**Change in volume per atom and substitution energy for antimony-doped crystals**

Here we look at 14 antimony-doped crystals. For each one, the table gives the change in volume per atom and substitution energy, calculated with r2SCAN+D3(BJ) using the unnamed code.

| crystal | crystal structure | defect | change in volume (%) | substitution energy (eV) |
|---|---|---|---|---|
| Cd2SiGeO6 | R3 | Sb-doped, cell of 40 atoms | 4.49 | 5.22 |
| Bi2S2O | Cmme | Sb-doped, cell of 30 atoms | 2.80 | 2.28 |
| WMoTe2S2 | Cm | Sb-doped, cell of 36 atoms | 2.56 | 4.69 |
| GaS | P6_3/mmc | Sb-doped, cell of 32 atoms | 2.28 | 3.00 |
| W3MoS8 | P-6m2 | Sb-doped, cell of 36 atoms | 1.82 | 3.07 |
| Al3Ga5Se4S4 | P3m1 | Sb-doped, cell of 48 atoms | 1.45 | 3.16 |
| W2Se3S | P3m1 | Sb-doped, cell of 24 atoms | 1.20 | 2.27 |
| MoS2 | R3m | Sb-doped, cell of 48 atoms | 0.49 | 2.55 |
| Ga2TeS2 | I4_1md | Sb-doped, cell of 40 atoms | -0.05 | 1.28 |
| NbSe2 | P6_3/mmc | Sb-doped, cell of 54 atoms | -0.26 | 1.95 |
| Zr2Hf3Se10 | P-3m1 | Sb-doped, cell of 45 atoms | -0.26 | 2.96 |
| Bi2Se3 | R-3m | Sb-doped, cell of 35 atoms | -0.44 | 1.53 |
| MoTe4Br | P-1 | Sb-doped, cell of 24 atoms | -0.91 | 0.86 |
| HfPtTe2Se2 | P3m1 | Sb-doped, cell of 24 atoms | -2.33 | 0.41 |

Crystals with a larger change in volume per atom mostly have a higher substitution energy as well. Here is one case that does not fit: the change in volume per atom is 2.80 % for Sb-doped Bi2S2O and 1.45 % for Sb-doped Al3Ga5Se4S4, while the substitution energy is 2.28 eV for Sb-doped Bi2S2O and 3.16 eV for Sb-doped Al3Ga5Se4S4, so Sb-doped Bi2S2O has the lower substitution energy of the two. Averaged over the 6 crystals that contain selenium, the change in volume per atom is -0.11 %. Over all the others, it is 1.69 %. The defects are neutral. Their energies assume that atoms are exchanged with the pure elements.